Table of bulk modulus, elastic constant C13 and volume per atom for crystals of space group P4mm

Calculated with PBEsol in GPAW: bulk modulus, elastic constant C13 and volume per atom for 12 crystals of space group P4mm.

```
crystal,bulk modulus (GPa),C13 (GPa),volume per atom (Å³)
MoTeO6,180.35,42.7,13.535
Na2Mg2SbP,33.50,18.8,23.969
VWSi3Ge,196.72,94.0,13.420
Sr2H2BrCl,40.62,30.3,19.859
K2Ca2SbAs,21.39,15.7,35.163
NaLiCu2Se2,37.29,26.7,17.320
TaWSi2Ge2,195.12,99.1,14.651
TiSnPb2O6,124.23,86.2,13.131
K2Ag2TeSe,29.03,21.3,27.031
WMoSi2Ge2,205.72,98.1,14.118
NaSr2SiI,13.90,1.5,41.996
Cs2Mg2SbP,21.03,12.0,31.536
```

A higher bulk modulus generally goes with a smaller volume per atom here, though not in every case. Compare WMoSi2Ge2 and TiSnPb2O6. WMoSi2Ge2 has a higher bulk modulus (205.72 GPa vs 124.23 GPa), but its volume per atom is larger: 14.118 Å³ vs 13.131 Å³. Volume per atom averages 14.063 Å³ over the 3 crystals that contain germanium and 24.838 Å³ over the remaining ones. Volume per atom is largest for NaSr2SiI (41.996 Å³) and smallest for TiSnPb2O6 (13.131 Å³).